I calculated the maximum atomic spin moments of 11 crystals that contain iron with PBE, running GPAW, and set out the values in the table below. The atomic positions and cell shapes are those obtained by an earlier relaxation with PBEsol. The column of mean atomic masses stands apart from the others: its values follow from the composition alone.

| crystal | structure | max. spin moment of an atom (μB) | mean atomic mass (u) |
|---|---|---|---|
| Fe2O3 | R-3c | 0.9 | 31.9 |
| FeB | Pnma | 1.2 | 33.3 |
| Fe2CuO4 | spinel | 1.3 | 34.2 |
| Fe4CoCuO8 | F-43m | 2.2 | 33.8 |
| Fe3CoNi3 | Cm | 2.5 | 57.5 |
| Fe2Co2Ni7Cu | P-4m2 | 2.6 | 58.7 |
| CrFeTe2 | Pmma | 2.7 | 90.8 |
| FeNi3 | Pmmn | 2.7 | 58.0 |
| Fe4N | Pm-3m | 2.9 | 47.5 |
| Cr5FeTe3Se3 | P3m1 | 3.0 | 78.0 |
| FeRuBi2O6 | R3 | 3.6 | 67.1 |

I find that maximum atomic spin moment and mean atomic mass tend to rise together: where the maximum atomic spin moment is larger, the mean atomic mass is usually higher as well. A counterexample: Fe4N (maximum atomic spin moment 2.9 μB, mean atomic mass 47.5 u) and Fe2Co2Ni7Cu (maximum atomic spin moment 2.6 μB, mean atomic mass 58.7 u). The maximum atomic spin moment of Fe4N is larger, yet its mean atomic mass is lower. The maximum atomic spin moment ranges from 0.9 μB for Fe2O3 to 3.6 μB for FeRuBi2O6.